Films that contain zinc: work function and density of states near the Fermi level

13 films that contain zinc are listed below with their work function and density of states near the Fermi level. All values were calculated with PBEsol in the unnamed plane-wave code.

```
crystal	crystal structure	film	work function (eV)	DOS within 0.2 eV of the Fermi level (states/eV per atom)
Zn3Ga3AgAu2(10-10)	–	12 Å, Ag at the surface	4.56	0.3
Zn3Ru(100)	I4/mmm	3.7 Å	3.90	0.7
Th2ZnCu3(10-11)	–	10 Å, Zn at the surface	3.37	0.8
Li6ZnAg(10-10)	R-3m	3.9 Å	2.66	0.5
ZnCdO2(110)	P4/mmm	4.5 Å	4.74	0.1
Zn5Au(10-10)	P-62m	4.1 Å	4.14	0.4
TiZnTe4(100)	P2/m	11.8 Å	5.08	0.5
Zn2Ag(10-10)	P6_3/mmc	8.8 Å	4.35	0.4
ZnAl4Ni(100)	I422	9.1 Å	4.18	0.4
Mn2ZnO6(10-11)	P-31m	11.9 Å	6.41	0.3
ZnGaCuIr(100)	I-4m2	7.6 Å	4.56	0.4
Hf2ZnIn4(100)	–	10 Å, Zn at the surface	3.98	0.8
Zr6ZnSb2(10-10)	P-62m	13.2 Å	3.76	1.0
```

Li6ZnAg(10-10) sits at the bottom in work function with 2.66 eV. Mn2ZnO6(10-11) sits at the top with 6.41 eV. In most cases, the density of states near the Fermi level is lower where the work function is larger. One case against the trend: for TiZnTe4(100) the work function is 5.08 eV and the density of states near the Fermi level is 0.5 states/eV per atom, for Zn5Au(10-10) the work function is 4.14 eV and the density of states near the Fermi level is 0.4 states/eV per atom. The larger work function here comes with the higher density of states near the Fermi level.